For 15 crystals that contain tantalum, the table reports the Young's modulus, Poisson's ratio and transverse speed of sound as calculated with MACE-MPA-0 in MACE.

<table>
<tr><th>crystal</th><th>structure</th><th>Young's modulus (GPa)</th><th>Poisson's ratio</th><th>transverse speed of sound (km/s)</th></tr>
<tr><td>CsLaTa2O6</td><td>Fm-3m</td><td>171.1</td><td>0.341</td><td>2.695</td></tr>
<tr><td>ZrTaSiGe</td><td>Pmmm</td><td>148.8</td><td>0.332</td><td>2.514</td></tr>
<tr><td>HfTa2Nb2N5</td><td>I4mm</td><td>299.4</td><td>0.351</td><td>3.058</td></tr>
<tr><td>HfTa2MoC4</td><td>R3m</td><td>502.4</td><td>0.257</td><td>3.980</td></tr>
<tr><td>TaAl2Ir</td><td>I-4m2</td><td>159.9</td><td>0.373</td><td>2.245</td></tr>
<tr><td>TaNbW</td><td>Amm2</td><td>171.3</td><td>0.381</td><td>2.071</td></tr>
<tr><td>TaAlCo</td><td>Cmmm</td><td>137.9</td><td>0.368</td><td>2.207</td></tr>
<tr><td>TaNb5N6</td><td>P-6m2</td><td>466.2</td><td>0.277</td><td>4.431</td></tr>
<tr><td>Ta8B3C</td><td>P422</td><td>319.0</td><td>0.297</td><td>2.845</td></tr>
<tr><td>TaNb2VO8</td><td>Cmmm</td><td>215.6</td><td>0.324</td><td>3.597</td></tr>
<tr><td>TiTa2NbO8</td><td>P-1</td><td>201.5</td><td>0.343</td><td>3.188</td></tr>
<tr><td>Y2TaNbO8</td><td>Immm</td><td>188.9</td><td>0.311</td><td>3.505</td></tr>
<tr><td>BaTaO3</td><td>cubic perovskite</td><td>188.4</td><td>0.307</td><td>2.894</td></tr>
<tr><td>Ta3Nb2C5</td><td>C2/m</td><td>512.3</td><td>0.265</td><td>4.179</td></tr>
<tr><td>Ta2Nb3VN6</td><td>P3</td><td>223.2</td><td>0.357</td><td>2.919</td></tr>
</table>

In most pairs of crystals, the one with the higher Young's modulus also has the higher transverse speed of sound. Against the trend, the transverse speed of sound of Ta8B3C is lower than that of Y2TaNbO8, 2.845 km/s against 3.505 km/s, although its Young's modulus is higher, 319.0 GPa against 188.9 GPa.